This table holds the maximum atomic spin moment and maximum gap near the Fermi level that I calculated for 7 point defects in crystals that contain selenium. The calculations were done with r2SCAN in VASP. Before these calculations, I had relaxed the crystal structures with PBE+D3(BJ).

| crystal | crystal structure | defect | max. spin moment of an atom (μB) | max. gap near the Fermi level (eV) |
|---|---|---|---|---|
| Bi2SeO5 | Aem2 | Sn-doped, cell of 32 atoms | 0.42 | 1.535 |
| SbSeI | Pnma | Te-doped, cell of 24 atoms | 0.39 | 0.887 |
| WSeS | C2/m | Bi-doped, cell of 24 atoms | 0.22 | 0.692 |
| WMoSe2S2 | P3m1 | Bi-doped, +1.5% biaxial strain in the (0001) plane, cell of 24 atoms | 0.22 | 0.461 |
| VSn4Se5S5 | Cm | 10% Cl | 1.71 | 0.291 |
| TiSnSeS3 | P3m1 | S vacancy (site 2 of 3), +1.6% biaxial strain in the (0001) plane, cell of 23 atoms | 0.57 | 0.252 |
| ZrHfSnSe6 | P3m1 | As-doped, cell of 36 atoms | 0.21 | 0.207 |

Of all the crystals, VSn4Se5S5 with 10% Cl has the largest maximum atomic spin moment, at 1.71 μB, and As-doped ZrHfSnSe6 has the smallest, at 0.21 μB. In this table, knowing the maximum atomic spin moment of a crystal tells me little about its maximum gap near the Fermi level. Among the entries, 3 crystals contain tin. Their mean maximum atomic spin moment comes to 0.83 μB, while the remaining crystals give 0.31 μB.